This entry covers 9 crystals that contain aluminium. Their band gaps come from HSE06@PBE calculations run in GPAW 26.7.0. Each crystal structure had first been relaxed with PBEsol, and these calculations build on that. The column for the mean atomic mass is taken from the formula rather than from the calculations.

| crystal | mean atomic mass (u) | band gap (eV) |
|---|---|---|
| Sr2TaAlO6 (C2/m) | 47.9 | 5.518 |
| CaAl2S4 (spinel) | 31.8 | 3.457 |
| Ta3Al3N8 (Pm) | 52.6 | 3.244 |
| YAlGa2N4 (P-42m) | 38.9 | 2.681 |
| Al2In2As3P (Cm) | 67.4 | 1.588 |
| SrLiAlIn2P4 (P-42m) | 52.8 | 1.330 |
| AlB2As3 (I-4m2) | 45.6 | 1.294 |
| GaAlSb2 (F-43m) | 85.1 | 0.950 |
| LaAlAsP (Pmm2) | 67.9 | 0.843 |

In general, where the band gap is larger, the mean atomic mass is lower, with some exceptions. Sr2TaAlO6 and YAlGa2N4 go against this: Sr2TaAlO6 has a band gap of 5.518 eV and YAlGa2N4 one of 2.681 eV, but the mean atomic mass is 47.9 u for Sr2TaAlO6 and 38.9 u for YAlGa2N4, so that of Sr2TaAlO6 is higher. Likewise, Ta3Al3N8 does not follow the pattern relative to AlB2As3. Its band gap is larger (3.244 eV, compared with 1.294 eV for AlB2As3), and yet its mean atomic mass of 52.6 u is higher than the value of 45.6 u for AlB2As3. On average, the band gap comes to 1.242 eV for the 3 crystals that contain arsenic and to 2.863 eV for the remaining ones.